The table below lists the calculated shear modulus, formation energy, elastic constant C12 and Poisson's ratio of 7 crystals of space group P-3m1, obtained with PBEsol in ABINIT.

```
crystal    shear modulus (GPa)  formation energy (eV/atom)  C12 (GPa)  Poisson's ratio
ScGa2InO6                80.71                     -2.2812      152.1           0.3144
Mg3P2                    30.05                     -0.6509       54.8           0.2967
MgPb2SeS2                30.92                     -0.7909       41.7           0.2879
K3I2Cl                    7.13                     -1.7471        8.0           0.2789
SnPb2SeS2                32.09                     -0.5130       29.3           0.2642
Hf2TiC3                 184.27                     -0.9448      128.2           0.2084
Hf2TaC3                 214.46                     -0.9364      135.1           0.1983
```

The elastic constant C12 ranges from 8.0 GPa for K3I2Cl up to 152.1 GPa for ScGa2InO6. Shear modulus and elastic constant C12 tend to move together here, a higher shear modulus mostly coming with a higher elastic constant C12. Compare SnPb2SeS2 with Mg3P2. With 32.09 GPa against 30.05 GPa, SnPb2SeS2 has the higher shear modulus, and still its elastic constant C12 is lower: 29.3 GPa against 54.8 GPa.

Not all of the crystals here need be makeable, and calculations of this kind cannot settle that. Some exist only on paper.